Below are 15 crystals of space group I-42m with their minimum direct gaps. We computed them with HSEsol, using VASP 6.6.1. The structures were relaxed beforehand with r2SCAN. The mean atomic mass was not computed. It is taken from each formula.

```
crystal     mean atomic mass (u)  minimum direct gap (eV)
KHf2BiO6                      70                    3.537
KZr2BiO6                      53                    3.496
MgAg2SnTe4                   109                    0.733
Ag2HgSiTe4                   119                    0.517
ZnCu2GeSe4                    73                    0.753
KGe2BiO6                      49                    2.638
MgAg2SnSe4                    84                    0.915
KTi2BiO6                      44                    3.550
Ag3PTe4                      108                    0.492
CdCu2SnTe4                   109                    0.579
MgAg2SnS4                     61                    1.549
KPb2BiO6                      76                    1.713
CdCu2SiTe4                    97                    1.152
Cu2HgSiTe4                   108                    0.729
CdAg2GeTe4                   114                    0.434
```

Crystals with a higher mean atomic mass mostly have a smaller minimum direct gap. The trend fails for KHf2BiO6 and KGe2BiO6. KHf2BiO6 has the higher mean atomic mass of the two, 70 u against 49 u. Still, its minimum direct gap is larger, at 3.537 eV against 2.638 eV.